**Crystals that contain indium: band gap, density and volume per atom**

The table lists the band gap, density and volume per atom of 14 crystals that contain indium, calculated with MS1 in VASP 6.6.1. No calculation is involved in the mean atomic mass, which is determined by the formula.

| crystal | structure | band gap (eV) | density (g/cm³) | volume per atom (Å³) | mean atomic mass (u) |
|---|---|---|---|---|---|
| In2Ru | Fddd | 0.00 | 10.09 | 18.134 | 110.24 |
| In2Se3 | C2/m | 0.00 | 5.54 | 27.945 | 93.31 |
| InAuTe2 | I-42d | 0.00 | 7.19 | 32.715 | 141.75 |
| InCu2 | P4/nmm | 0.00 | 8.85 | 15.129 | 80.64 |
| InAs | zinc blende | 0.00 | 5.46 | 28.839 | 94.87 |
| In6SbAs3P2 | P3m1 | 0.00 | 5.26 | 28.873 | 91.45 |
| In2AsP | P-4m2 | 0.38 | 5.09 | 27.349 | 83.88 |
| YSc3InN5 | R3m | 0.93 | 5.46 | 12.424 | 40.86 |
| InP | zinc blende | 0.98 | 4.65 | 26.047 | 72.90 |
| Ba3In2O6 | I4/mmm | 1.13 | 6.32 | 17.621 | 67.06 |
| In2O3 | C2/m | 1.26 | 6.86 | 13.446 | 55.53 |
| Sc3InN4 | Cmmm | 1.29 | 5.35 | 11.868 | 38.21 |
| Sc3AlInN5 | R3m | 1.36 | 5.16 | 11.162 | 34.67 |
| Sc3GaInN5 | R3m | 1.58 | 5.68 | 11.391 | 38.94 |

Crystals that contain scandium, 4 in number, average a band gap of 1.29 eV. The rest average 0.38 eV. The band gap is mostly smaller where the mean atomic mass is higher, though not in every case. The tendency does not hold for Ba3In2O6 and YSc3InN5. Although Ba3In2O6 has the higher mean atomic mass, 67.06 u compared with 40.86 u, its band gap of 1.13 eV is larger than the 0.93 eV of YSc3InN5.